# Table of effective electron mass and minimum direct gap: crystals that contain caesium

The following table gives effective electron mass and minimum direct gap for 13 crystals that contain caesium. These are calculated values, obtained with FLEUR MaX-R8.1 at the PBEsol level. The crystal structures were relaxed beforehand with r2SCAN.

```json
[
  {"crystal": "CsGeBr3 (cubic perovskite)", "electron mass (mₑ)": 0.11, "minimum direct gap (eV)": 0.502},
  {"crystal": "CsCaBr3 (cubic perovskite)", "electron mass (mₑ)": 0.33, "minimum direct gap (eV)": 4.546},
  {"crystal": "CsAu3Te2 (P-3m1)", "electron mass (mₑ)": 0.30, "minimum direct gap (eV)": 2.258},
  {"crystal": "Cs2PtI6 (Fm-3m)", "electron mass (mₑ)": 0.39, "minimum direct gap (eV)": 0.540},
  {"crystal": "CsHgF3 (cubic perovskite)", "electron mass (mₑ)": 0.32, "minimum direct gap (eV)": 2.567},
  {"crystal": "CsCdBr3 (cubic perovskite)", "electron mass (mₑ)": 0.14, "minimum direct gap (eV)": 1.012},
  {"crystal": "CsMgBi (P4/nmm)", "electron mass (mₑ)": 0.07, "minimum direct gap (eV)": 0.523},
  {"crystal": "CsPbBrCl2 (P4/mmm)", "electron mass (mₑ)": 0.21, "minimum direct gap (eV)": 1.639},
  {"crystal": "Cs2NaYCl6 (Fm-3m)", "electron mass (mₑ)": 1.42, "minimum direct gap (eV)": 4.987},
  {"crystal": "CsGeCl3 (cubic perovskite)", "electron mass (mₑ)": 0.15, "minimum direct gap (eV)": 0.757},
  {"crystal": "CsF (rock salt)", "electron mass (mₑ)": 0.41, "minimum direct gap (eV)": 5.655},
  {"crystal": "CsPbBr3 (cubic perovskite)", "electron mass (mₑ)": 0.21, "minimum direct gap (eV)": 1.575},
  {"crystal": "CsLi2Sb (Heusler)", "electron mass (mₑ)": 0.38, "minimum direct gap (eV)": 1.186}
]
```

Crystals whose effective electron mass is larger mostly show a larger minimum direct gap as well. Cs2PtI6 and CsPbBrCl2 are an exception: the effective electron mass of Cs2PtI6 is larger (0.39 mₑ against 0.21 mₑ), but its minimum direct gap of 0.540 eV is smaller than that of CsPbBrCl2 (1.639 eV).